Listed below are 10 crystals that contain bromine, each with its band gap and formation energy as calculated with PBE in VASP.

| crystal | band gap (eV) | formation energy (eV/atom) |
|---|---|---|
| Li2BrF (Pmmn) | 3.72 | −2.128 |
| Li2BrCl (P4/mmm) | 5.49 | −1.715 |
| CsRbSnBrCl5 (Imm2) | 2.22 | −1.498 |
| LiTlBr2 (P4/mmm) | 1.90 | −1.083 |
| RbAuBr3 (C2/m) | 0.71 | −0.955 |
| CsRbBr8 (Pc) | 2.07 | −0.897 |
| LiAg3Br4 (C2/m) | 1.24 | −0.684 |
| CdIBr (P4/nmm) | 0.00 | −0.468 |
| SnPbPBr (P2/m) | 0.00 | −0.359 |
| Rb2Ge2H5Br (P4/mmm) | 0.00 | −0.041 |

Splitting the table, the 4 crystals that contain lithium average 3.09 eV in band gap, and the rest 0.83 eV. Broadly, the formation energy and the band gap move in opposite directions, with some exceptions. One exception is Li2BrCl: its formation energy is higher than that of Li2BrF (−1.715 eV/atom against −2.128 eV/atom), yet its band gap, 5.49 eV, is larger than that of Li2BrF, 3.72 eV.